Screening films that contain tungsten by work function and density of states near the Fermi level

The table below lists the work function and density of states near the Fermi level of 14 films that contain tungsten, calculated with LDA in GPAW. All calculations start from structures previously relaxed with PBE.

| crystal | crystal structure | film | work function (eV) | DOS within 0.2 eV of the Fermi level (states/eV per atom) |
|---|---|---|---|---|
| W2MoSi6(001) | Immm | 14.5 Å | 5.15 | 0.437 |
| TaW(110) | CsCl type | 6.9 Å | 5.01 | 0.938 |
| HfW(100) | Cmmm | 11.7 Å | 3.92 | 1.221 |
| Tl2WCl6(111) | Fm-3m | 5.8 Å | 4.68 | 1.229 |
| WSi2(001) | I4/mmm | 7.9 Å | 4.64 | 0.602 |
| Al2WMoSi2(100) | – | 8 Å, Al at the surface | 3.48 | 0.778 |
| WSiC2(11-20) | R3m | 9.3 Å | 4.93 | 0.412 |
| TiWC(11-20) | P3m1 | 7.5 Å | 3.95 | 0.822 |
| TiAl4W(010) | Amm2 | 9.6 Å | 4.51 | 0.678 |
| WMoSi2Ge2(100) | – | 8 Å, Ge at the surface | 4.69 | 0.596 |
| Pt3W(100) | I4/mmm | 7.8 Å | 5.70 | 0.648 |
| WMoSi2As2(100) | – | 8 Å, As at the surface | 5.03 | 0.742 |
| CoWP(010) | Pnma | 5.6 Å | 5.15 | 0.961 |
| TaWSi4(100) | Cmmm | 9.2 Å | 4.51 | 0.539 |

The density of states near the Fermi level and the work function appear to vary independently here. Pt3W(100) has the largest work function in the set, at 5.70 eV, while the smallest work function belongs to Al2WMoSi2(100), at 3.48 eV.